The numbers below are calculated, not measured. They give volume per atom and density for 8 crystals that contain tungsten, from PBEsol runs in VASP.

```
crystal,volume per atom (Å³),density (g/cm³)
WSiO4 (Pmm2),9.8,7.80
WMoC2 (Pmc2_1),10.3,12.30
W2C (Pbcn),12.3,17.04
WMoSO3 (Amm2),12.5,7.97
NbW3Si7Ge (I4mm),13.8,9.16
CsRbW4O12 (F-43m),15.3,6.89
TiAl10W (P312),15.5,4.47
NbW2Mo (Pm),16.0,14.45
```

There is no clear trend between volume per atom and density in these crystals. Density is the mean atomic mass divided by the volume per atom. With mass in u and volume in Å³, multiply by 1.6605 to get g/cm³.